Computed distance to the site's neighbours and change in volume per atom for point defects in crystals that contain titanium

For 8 point defects in crystals that contain titanium, the table gives the distance to the site's neighbours and change in volume per atom as calculated with PBEsol in VASP.

\begin{tabular}{lrrrr}
\hline
crystal & crystal structure & defect & mean distance to neighbours (Å) & change in volume (\%) \\
\hline
TiTaSi2Ge2 & C2 & 8.33\% In & 2.800 & 1.749 \\
ZrTiN2 & R-3m & 12.5\% W & 2.212 & -1.224 \\
HfTiCN & P4mm & O-doped, cell of 32 atoms & 2.268 & 0.170 \\
TiAl2Mo3C2 & P3m1 & P-doped, cell of 32 atoms & 2.259 & 2.781 \\
Ti3VAl2C2 & P3m1 & 25\% N & 2.037 & -0.846 \\
Hf2Ti2CN3 & R3m & 12.5\% Zr & 2.239 & 0.233 \\
TiN & rock salt & As-doped, cell of 32 atoms & 2.327 & 4.989 \\
HfTiSn2S8 & C2/m & 6.25\% N & 2.091 & -3.008 \\
\hline
\end{tabular}

In the table, the largest distance to the site's neighbours belongs to TiTaSi2Ge2 with 8.33% In (2.800 Å) and the smallest distance to the site's neighbours to Ti3VAl2C2 with 25% N (2.037 Å). As a tendency, crystals whose change in volume per atom is larger also have a larger distance to the site's neighbours. An exception is P-doped TiAl2Mo3C2: its change in volume per atom is larger than that of TiTaSi2Ge2 with 8.33% In (2.781 % against 1.749 %), yet its distance to the site's neighbours is smaller (2.259 Å against 2.800 Å).